Formation energy, shear modulus and density of crystals that contain cobalt

10 crystals that contain cobalt listed. Their formation energy, shear modulus and density were calculated with r2SCAN, run in GPAW 26.7.0.

| crystal | structure | formation energy (eV/atom) | shear modulus (GPa) | density (g/cm³) |
|---|---|---|---|---|
| CoGe2 | fluorite | -0.03 | 40 | 7.719 |
| Al2Co | antifluorite | -0.20 | 55 | 4.215 |
| CoSiGe | P4/nmm | -0.19 | 55 | 6.507 |
| CoGe2 | rutile | 0.05 | 56 | 6.845 |
| CoGe | P2_13 | -0.05 | 87 | 9.085 |
| MnCo2Ge | Heusler | -0.29 | 108 | 8.817 |
| FeCo | CsCl type | -0.23 | 118 | 8.289 |
| MnCo2Si | Heusler | -0.49 | 128 | 7.596 |
| CoSi | P2_13 | -0.48 | 131 | 6.799 |
| LiCo2Si | Heusler | -0.28 | 134 | 6.330 |

LiCo2Si has the highest shear modulus in the table, 134 GPa. CoGe2 (fluorite) has the lowest, 40 GPa. Crystals with a higher formation energy mostly have a lower shear modulus. Not without exceptions. Compare CoGe and Al2Co. CoGe has the higher formation energy, -0.05 eV/atom against -0.20 eV/atom. But its shear modulus is higher, 87 GPa against 55 GPa. Average shear modulus: 69 GPa over the 5 crystals that contain germanium, 113 GPa over all others.